Here you find 19 crystals that contain lead. For each of them, the Debye temperature, Poisson's ratio and mean nearest-neighbour distance were calculated with SevenNet-l3i5 in SevenNet 0.13.0, and the table shows the results.

| crystal | structure | elastic Debye temperature (K) | Poisson's ratio | mean nearest-neighbour distance (Å) |
|---|---|---|---|---|
| Ba2HfPbO6 | P4/mmm | 409.4 | 0.2466 | 2.288 |
| Si6SnPb | P-42m | 288.6 | 0.2964 | 2.482 |
| TaReSi2Pb2 | C2/m | 227.9 | 0.3568 | 2.780 |
| BaPbSO5 | Cm | 196.5 | 0.3308 | 1.817 |
| PbSO4 | Pmn2_1 | 234.4 | 0.2535 | 1.660 |
| Zn3PbS4 | Pm-3m | 289.7 | 0.3182 | 2.695 |
| Ba3PbS2O10 | Cm | 169.4 | 0.3781 | 1.822 |
| ZnPb3S4 | Pm-3m | 231.3 | 0.2829 | 2.922 |
| ZrHfPb2O6 | Cm | 333.6 | 0.3064 | 2.127 |
| KPbF3 | cubic perovskite | 225.5 | 0.3300 | 2.622 |
| Sn3PbSeS3 | Imma | 219.6 | 0.3142 | 2.948 |
| Ge9Pb | Imm2 | 219.9 | 0.3284 | 2.519 |
| SrIr2PbO6 | Pmn2_1 | 328.9 | 0.3617 | 2.131 |
| FePb2 | I4/mcm | 113.4 | 0.4358 | 2.891 |
| TiPbTeO2 | P4mm | 218.4 | 0.3563 | 2.237 |
| HgPbO3 | R32 | 198.2 | 0.4065 | 2.243 |
| Ba2GePbO6 | P4/mmm | 425.2 | 0.2252 | 2.176 |
| AlGa3Pb2O8 | P1 | 302.3 | 0.2734 | 1.894 |
| Pb4SeS3 | P2/c | 194.5 | 0.2984 | 2.997 |

The Debye temperature ranges from 113.4 K for FePb2 to 425.2 K for Ba2GePbO6. Crystals with a higher Poisson's ratio tend to have a lower Debye temperature. One exception is SrIr2PbO6, whose Poisson's ratio of 0.3617 is higher than the 0.2984 of Pb4SeS3, whilst its Debye temperature, 328.9 K, is higher than 194.5 K.